Computed elastic constant C11, volume per atom, elastic constant C12 and Poisson's ratio of crystals with the Heusler structure that contain antimony

All values in this table were calculated with PET-OMat-S, using UPET 0.3.1. It covers the elastic constant C11, volume per atom, elastic constant C12 and Poisson's ratio of 7 crystals with the Heusler structure that contain antimony.

| crystal | C11 (GPa) | volume per atom (Å³) | C12 (GPa) | Poisson's ratio |
|---|---|---|---|---|
| KNa2Sb | 28.03 | 29.78 | 13 | 0.2429 |
| MnNi2Sb | 133.82 | 13.85 | 128 | 0.4126 |
| Ni2CuSb | 149.79 | 13.36 | 145 | 0.4170 |
| MgNi2Sb | 130.73 | 14.70 | 102 | 0.3551 |
| KLi2Sb | 53.52 | 23.48 | 10 | 0.2864 |
| LiPd2Sb | 113.05 | 16.18 | 94 | 0.3783 |
| MnCo2Sb | 202.55 | 13.54 | 126 | 0.3039 |

In most cases, the crystals with the larger volume per atom showed the lower elastic constant C11. Against the tendency, MnCo2Sb shows a larger volume per atom than Ni2CuSb (13.54 Å³ vs. 13.36 Å³), while its elastic constant C11 is higher (202.55 GPa vs. 149.79 GPa). The largest volume per atom in the table belonged to KNa2Sb, at 29.78 Å³, and the smallest to Ni2CuSb, at 13.36 Å³. The mean volume per atom was 13.97 Å³ among the 3 crystals that contain nickel and 20.75 Å³ among the rest.